## Maximum gap near the Fermi level, defect formation energy and maximum atomic spin moment of zirconium vacancies from calculation

We calculated the maximum gap near the Fermi level, defect formation energy and maximum atomic spin moment of 11 zirconium vacancies using PBEsol as implemented in VASP, and the results are collected in the following table.

| crystal | crystal structure | defect | max. gap near the Fermi level (eV) | defect formation energy (eV) | max. spin moment of an atom (μB) |
|---|---|---|---|---|---|
| Zr3Si3N8 | R3 | Zr vacancy, cell of 27 atoms | 1.982 | 11.059 | 0.386 |
| ZrTiO4 | I-4m2 | Zr vacancy, −1% biaxial strain in the (001) plane, cell of 29 atoms | 2.190 | 16.369 | 0.855 |
| Zr3HfO8 | P-42m | Zr vacancy (4-fold site), cell of 23 atoms | 3.043 | 16.503 | 0.555 |
| ZrHf2TiO8 | P-42m | Zr vacancy, cell of 47 atoms | 3.046 | 16.477 | 0.224 |
| Mg2ZrO4 | Imma | Zr vacancy, cell of 27 atoms | 3.203 | 15.869 | 0.611 |
| Zr2SiGeO8 | I-4 | Zr vacancy (site 2 of 2), cell of 23 atoms | 3.260 | 16.735 | 0.637 |
| ZrO2 | I4_1/amd | Zr vacancy, cell of 29 atoms | 3.401 | 17.938 | 0.520 |
| ZrHfO4 | C2/m | Zr vacancy, cell of 35 atoms | 3.467 | 17.989 | 0.538 |
| Zr3SiO8 | P-43m | Zr vacancy, cell of 47 atoms | 3.620 | 16.381 | 0.500 |
| ZrHf3O8 | P-4m2 | Zr vacancy, cell of 47 atoms | 3.653 | 16.542 | 0.528 |
| Zr2HfSiO8 | I-4 | Zr vacancy (4-fold site), cell of 23 atoms | 3.663 | 16.394 | 0.537 |

The maximum atomic spin moment is largest for the Zr vacancy in ZrTiO4 (0.855 μB) and smallest for the Zr vacancy in ZrHf2TiO8 (0.224 μB). The data do not reveal a clear dependence of the maximum gap near the Fermi level on the maximum atomic spin moment.